The table lists the shear modulus, mean nearest-neighbour distance, density and bulk modulus of 12 crystals that contain tin, calculated with GFN1-xTB in tblite 0.8.0.

| crystal | structure | shear modulus (GPa) | mean nearest-neighbour distance (Å) | density (g/cm³) | bulk modulus (GPa) |
|---|---|---|---|---|---|
| Si7Sn | P-43m | 39.7 | 2.44 | 2.851 | 85.2 |
| Ge3Sn | Cm | 28.9 | 2.50 | 5.349 | 67.8 |
| Si11Sn | Cm | 42.6 | 2.42 | 2.614 | 82.4 |
| Si2Sn | I4_1/amd | 31.4 | 2.46 | 3.870 | 76.8 |
| Si9GeSn6 | R3m | 11.4 | 2.48 | 4.134 | 59.5 |
| Si14GeSn | Amm2 | 42.9 | 2.42 | 2.682 | 82.0 |
| Ge4Sn3Pb | Amm2 | 18.8 | 2.66 | 6.088 | 63.3 |
| SiGe3Sn2 | Cmc2_1 | 27.0 | 2.49 | 5.118 | 70.6 |
| Si7GeSn4 | Pm | 25.8 | 2.44 | 4.090 | 73.0 |
| Si3SnC4 | Pmm2 | 117.9 | 1.93 | 4.456 | 192.6 |
| Si6Ge5Sn | P31m | 36.3 | 2.46 | 3.809 | 77.2 |
| Si2Ge3Sn | C222 | 31.9 | 2.48 | 4.449 | 73.8 |

Si3SnC4 tops the table in shear modulus with 117.9 GPa. Si9GeSn6 sits at the bottom with 11.4 GPa. The shear modulus and the bulk modulus mostly increase together across the table. Ge3Sn and Si7GeSn4 go the other way. Ge3Sn has the higher shear modulus, 28.9 GPa against 25.8 GPa, and still its bulk modulus is lower, 67.8 GPa against 73.0 GPa. Crystals that contain germanium, 8 in all, average 27.9 GPa in shear modulus, against 57.9 GPa for the remainder.